# Mean nearest-neighbour distance and maximum zone-centre phonon frequency without LO shift of selected crystals of space group P6/mmm

Here are mean nearest-neighbour distance and maximum zone-centre phonon frequency without LO shift of 14 crystals of space group P6/mmm. Every number comes from a PBEsol calculation in VASP.

| crystal | mean nearest-neighbour distance (Å) | max. phonon at Γ, no LO shift (cm⁻¹) |
|---|---|---|
| ZrCo6Si6 | 2.3514 | 513.5 |
| RbIn3Se2 | 3.1340 | 146.2 |
| AuC6 | 1.6507 | 1586.1 |
| SrGa2Ir3 | 2.6452 | 274.7 |
| Hg | 3.0423 | 74.2 |
| SrZn5 | 2.7011 | 217.8 |
| SrAg5 | 2.8761 | 197.7 |
| Li3N | 2.0042 | 687.3 |
| HfTiB4 | 1.9940 | 866.9 |
| Mo | 2.5330 | 202.3 |
| LaAu2 | 2.9034 | 136.8 |
| In | 3.0503 | 104.1 |
| PtPb | 2.8751 | 157.3 |
| ThCu2 | 2.6842 | 196.0 |

Of all entries, RbIn3Se2 has the largest mean nearest-neighbour distance, at 3.1340 Å. AuC6 has the smallest, at 1.6507 Å. In most cases, the crystal with the larger mean nearest-neighbour distance has the lower maximum zone-centre phonon frequency without LO shift. The tendency breaks for RbIn3Se2 and Hg. Although the mean nearest-neighbour distance of RbIn3Se2 (3.1340 Å) is larger than that of Hg (3.0423 Å), the maximum zone-centre phonon frequency without LO shift of RbIn3Se2 (146.2 cm⁻¹) is higher than that of Hg (74.2 cm⁻¹).